### The lattice parameter c and volume per atom of crystals of space group P2

For 8 crystals of space group P2, the lattice parameter c and volume per atom were calculated with AM05 using SIESTA, and the results are collected in the table below. The present calculations say nothing about whether each crystal can be synthesised, and certain of them exist only on paper.

\begin{tabular}{lrr}
\hline
crystal & c (Å) & volume per atom (Å³) \\
\hline
PdPtTe2Se2 & 6.80 & 22.7 \\
Zr2TiMoSi8 & 6.04 & 14.7 \\
Hf2TiMoSi8 & 6.01 & 14.5 \\
ZrHfTi2O8 & 5.77 & 12.7 \\
Hf2Ti2CN & 5.49 & 14.2 \\
W5Mo3 & 5.22 & 15.6 \\
YScTa2O8 & 5.17 & 12.0 \\
ZrTi3O8 & 4.96 & 10.7 \\
\hline
\end{tabular}

Of the crystals in the table, PdPtTe2Se2 has the largest volume per atom (22.7 Å³) and ZrTi3O8 the smallest (10.7 Å³). On the whole, the volume per atom is larger where the lattice parameter c is larger.

Compared with W5Mo3, Hf2TiMoSi8 has the larger lattice parameter c (6.01 Å against 5.22 Å) and nevertheless the smaller volume per atom (14.5 Å³ against 15.6 Å³), contrary to the tendency. The 3 crystals that contain oxygen have a mean volume per atom of 11.8 Å³, against 16.3 Å³ for the remaining crystals.